# Crystals of space group P4mm: net spin moment per atom and density of states near the Fermi level

Here we collect the net spin moment per atom and density of states near the Fermi level of 11 crystals of space group P4mm. The values come from calculations with SCAN, run in VASP. A separate relaxation with PBEsol gave the crystal structures used here. The mean atomic mass is set by the formula of each crystal. The calculations do not affect it.

| crystal | net moment per atom (μB) | mean atomic mass (u) | DOS within 0.2 eV of the Fermi level (states/eV per atom) |
|---|---|---|---|
| Co2Ni3Cu3 | 0.700 | 60.6 | 0.691 |
| AlCoCu2 | 0.246 | 53.3 | 0.460 |
| CoNiCu2 | 0.582 | 61.2 | 0.687 |
| Co3Ni3Sb2 | 0.544 | 74.5 | 0.842 |
| Mn3Co3Sn2 | 1.634 | 72.4 | 0.787 |
| MnFeCo3Pd3 | 1.626 | 75.9 | 0.598 |
| VCdO3 | 0.180 | 42.3 | 0.215 |
| MnFeCo3Ni3 | 1.678 | 58.0 | 0.650 |
| BaYCrCuO5 | 0.323 | 46.9 | 0.229 |
| Co3Pd3Sb2 | 0.616 | 92.4 | 0.588 |
| BaYCuRuO5 | 0.000 | 52.3 | 0.436 |

Crystals with a higher mean atomic mass mostly have a higher density of states near the Fermi level as well. An exception is Co3Pd3Sb2. Its mean atomic mass of 92.4 u is higher than the 60.6 u of Co2Ni3Cu3. Its density of states near the Fermi level of 0.588 states/eV per atom is lower than the 0.691 states/eV per atom of Co2Ni3Cu3.

This is not the only exception. For MnFeCo3Pd3 and CoNiCu2, the mean atomic mass is 75.9 u and 61.2 u, so MnFeCo3Pd3 has the higher mean atomic mass. The density of states near the Fermi level is 0.598 states/eV per atom for MnFeCo3Pd3 and 0.687 states/eV per atom for CoNiCu2, so the density of states near the Fermi level of MnFeCo3Pd3 is lower. The density of states near the Fermi level is highest for Co3Ni3Sb2, at 0.842 states/eV per atom. It is lowest for VCdO3, at 0.215 states/eV per atom.